**Defect formation energy and gap between filled and empty levels calculated for selenium vacancies**

The 8 selenium vacancies in the table below were treated with rev-vdW-DF2 in CP2K 2026.2, and their calculated defect formation energy and gap between filled and empty levels are listed.

| crystal | crystal structure | defect | defect formation energy (eV) | gap between filled and empty levels (eV) |
|---|---|---|---|---|
| WMoTe2Se2 | P-6m2 | Se vacancy, cell of 23 atoms | 3.66 | 0.24 |
| Mo2Te3Se | P3m1 | Se vacancy, cell of 23 atoms | 3.39 | 0.00 |
| W2TeSe3 | P3m1 | Se vacancy (site 1 of 3), cell of 23 atoms | 3.34 | 0.31 |
| WMo3Te6Se2 | Pmm2 | Se vacancy, cell of 23 atoms | 3.29 | 0.00 |
| WMoSe3S | P3m1 | Se vacancy (site 3 of 3), cell of 23 atoms | 3.11 | 0.31 |
| WMoSe4 | P-6m2 | Se vacancy (next to 3 Mo), cell of 23 atoms | 3.08 | 0.23 |
| Ge2Sb2Se5 | – | Se vacancy (next to 3 Ge and 3 Sb), sheet, cell of 35 atoms | 2.05 | 0.00 |
| In2SeS | R3m | Se vacancy, cell of 27 atoms | 1.92 | 0.77 |

The data show no consistent trend linking the gap between filled and empty levels to the defect formation energy. All defects are treated in the neutral charge state, with the elemental phases as the reservoirs for added or removed atoms.